### Table of mean nearest-neighbour distance, elastic constant C12 and density for crystals that contain oxygen

The table below gives the mean nearest-neighbour distance, elastic constant C12 and density of 6 crystals that contain oxygen, calculated with PET-OMat-S in UPET 0.3.1.

| crystal | structure | mean nearest-neighbour distance (Å) | C12 (GPa) | density (g/cm³) |
|---|---|---|---|---|
| NbVO4 | P-42_1m | 1.9928 | 173 | 4.95 |
| MgPtO2 | R-3m | 2.1912 | 166 | 9.29 |
| ScMn2BiO6 | R3 | 2.0435 | 117 | 6.25 |
| Ba2TaFeO6 | P4/mmm | 2.1689 | 91 | 7.27 |
| WO3 | P6/mmm | 1.9308 | 84 | 6.15 |
| KTaO3 | cubic perovskite | 2.1802 | 73 | 6.82 |

If we sort the table by elastic constant C12, NbVO4 comes out on top with 173 GPa and KTaO3 at the bottom with 73 GPa. Sorting the table by density does not put the elastic constant C12 in any recognisable order.